Calculations with PBE, run in VASP, provide the volume per atom and density of the 11 crystals of space group P6/mmm that contain oxygen in the table below.

| crystal | volume per atom (Å³) | density (g/cm³) |
|---|---|---|
| Ta2NbO3 | 12.3 | 11.3 |
| La3HfO | 29.9 | 6.8 |
| BiO4 | 14.5 | 6.3 |
| NiCu2O3 | 10.8 | 6.0 |
| SnO | 20.4 | 5.5 |
| Zn3O4 | 11.7 | 5.3 |
| Ga4O | 18.9 | 5.2 |
| InO | 25.4 | 4.3 |
| Ti2BeO3 | 11.2 | 3.8 |
| Ti3O4 | 13.8 | 3.6 |
| SrTiO3 | 18.7 | 3.3 |

The lowest density belongs to SrTiO3 (3.3 g/cm³), the highest density to Ta2NbO3 (11.3 g/cm³). Across the table, the volume per atom and the density vary without any evident connection. Dividing the mean atomic mass, in u, by the volume per atom, in Å³, and multiplying by 1.6605 gives the density in g/cm³. On average, the density is 3.6 g/cm³ for the 3 crystals that contain titanium and 6.3 g/cm³ for the rest.